Calculated band gap and mean nearest-neighbour distance for films that contain chlorine

Below are 7 films that contain chlorine. For each, the band gap and mean nearest-neighbour distance are given. The values come from PBE calculations in SIESTA 5.4.2.

```
crystal           crystal structure                               film  band gap (eV)  mean nearest-neighbour distance (Å)
Sn3Cl(0001)                       –  12 Å, H-capped, Cl at the surface            0.0                               2.6303
Ge3Sn3Cl2(10-10)                  –  11 Å, H-capped, Cl at the surface            0.0                               2.4563
InCl(001)                         –             9 Å, In at the surface            2.0                               2.8711
Na5Br4Cl(100)                I4/mmm                              6.3 Å            3.4                               2.9142
CsNaCl2(11-20)                 R-3m                              6.7 Å            4.2                               2.9447
Na2MnCl4(010)                  Pbam                             12.0 Å            2.3                               2.5943
InAgCl2(001)                      –             9 Å, Ag at the surface            2.2                               2.6897
```

In most cases a larger mean nearest-neighbour distance goes with a larger band gap. This is a tendency, not a law. Compare InCl(001) and Na2MnCl4(010). The mean nearest-neighbour distance of InCl(001) is larger: 2.8711 Å against 2.5943 Å. But its band gap is smaller: 2.0 eV against 2.3 eV. Of the crystals listed, 3 contain sodium. Mean band gap: 3.3 eV. Mean for the remainder: 1.1 eV.